This log entry collects the maximum shift of a host atom, defect formation energy and outward shift of the neighbours of 15 zinc vacancies in crystals that contain sulfur, calculated at the PBE level in VASP.

\begin{tabular}{lrrrrr}
\hline
crystal & crystal structure & defect & max. shift of a host atom (Å) & defect formation energy (eV) & mean outward shift of neighbours (Å) \\
\hline
Zn3Cd2S5 & R3m & Zn vacancy (site 2 of 3), cell of 29 atoms & 0.11 & 4.11 & 0.1 \\
MgZn2Cd3S6 & P3m1 & Zn vacancy (site 2 of 2), cell of 35 atoms & 0.24 & 4.02 & 0.1 \\
ZnS & P6\_3mc & Zn vacancy (site 1 of 2), cell of 31 atoms & 0.06 & 4.02 & 0.0 \\
CdZnS2 & P3m1 & Zn vacancy, cell of 35 atoms & 0.22 & 3.95 & 0.1 \\
Zn5SeS4 & I-4 & Zn vacancy (next to 3 S and 1 Se), cell of 29 atoms & 0.12 & 3.88 & -0.1 \\
Zn5CdSeS5 & P3m1 & Zn vacancy (site 1 of 5), cell of 35 atoms & 0.20 & 3.81 & 0.0 \\
MgZn3HgS5 & R3m & Zn vacancy (site 3 of 3), cell of 29 atoms & 0.12 & 3.80 & 0.0 \\
Zn4S3O & P-43m & Zn vacancy, cell of 31 atoms & 0.35 & 3.74 & 0.0 \\
Na2ZnS2 & Ibam & Zn vacancy, cell of 29 atoms & 0.76 & 3.56 & 0.2 \\
Zn2SeS & R3m & Zn vacancy (next to 1 S and 3 Se), cell of 27 atoms & 0.18 & 3.34 & -0.1 \\
Zn4CdSeS4 & R3m & Zn vacancy (site 1 of 4), cell of 29 atoms & 0.22 & 3.34 & 0.0 \\
Zn3Se2S & P6\_3mc & Zn vacancy (next to 4 Se), cell of 35 atoms & 0.15 & 3.21 & -0.1 \\
Zn6SeS5 & P3m1 & Zn vacancy (site 5 of 6), cell of 35 atoms & 0.19 & 3.20 & -0.2 \\
Zn4TeSeS2 & Pm & Zn vacancy (site 2 of 4), cell of 31 atoms & 0.33 & 2.76 & -0.1 \\
ZnCd2TeSeS & Pmm2 & Zn vacancy (next to 2 S and 2 Te), cell of 23 atoms & 0.20 & 2.69 & -0.1 \\
\hline
\end{tabular}

On the whole, outward shift of the neighbours and defect formation energy rise together. Where the outward shift of the neighbours is larger, the defect formation energy is mostly higher too. Compared with the Zn vacancy in ZnS, the Zn vacancy in Na2ZnS2 has a larger outward shift of the neighbours, 0.2 Å against 0.0 Å, and nevertheless a lower defect formation energy, 3.56 eV against 4.02 eV. The Zn vacancy in Zn3Cd2S5 has the highest defect formation energy of the set, 4.11 eV, while the lowest defect formation energy is that of the Zn vacancy in ZnCd2TeSeS, 2.69 eV. Those that contain selenium, 8 in number, average a defect formation energy of 3.28 eV. For the other crystals the mean is 3.89 eV. For the defect energies, atoms are exchanged with the pure elements and the defects are neutral.